# A survey of formation energy and band gap in crystals of space group Cm

Calculations with PBEsol in Quantum ESPRESSO 7.5 supplied the formation energy and band gap for the 9 crystals of space group Cm listed here. The mean atomic mass is included for reference. It depends only on the formula and not on any calculation.

```
crystal      formation energy (eV/atom)  mean atomic mass (u)  band gap (eV)
ZrHfTi2O8                        −3.307                    41          2.740
Ba2SrTi3O9                       −3.235                    43          2.102
Sc4AlGa3N8                       −1.250                    33          0.726
Mg10TeSe8S                       −1.183                    52          1.789
Al3Ga2InPN5                      −0.638                    36          0.000
Pd8Si5Ge3                        −0.569                    76          0.000
Al3AsPN                          −0.532                    33          0.000
Ga5Sb2AsP2                       −0.233                    73          0.330
Ga4SbAs3                         −0.228                    78          0.000
```

Those 3 crystals that contain phosphorus average 0.110 eV in band gap, while the remaining ones average 1.226 eV. Crystals with a higher formation energy tend, on the whole, to have a smaller band gap. The tendency does not hold everywhere. For Ga5Sb2AsP2, the formation energy is −0.233 eV/atom, above the −0.638 eV/atom of Al3Ga2InPN5, but the band gap of Ga5Sb2AsP2, 0.330 eV, is larger than that of Al3Ga2InPN5, 0.000 eV.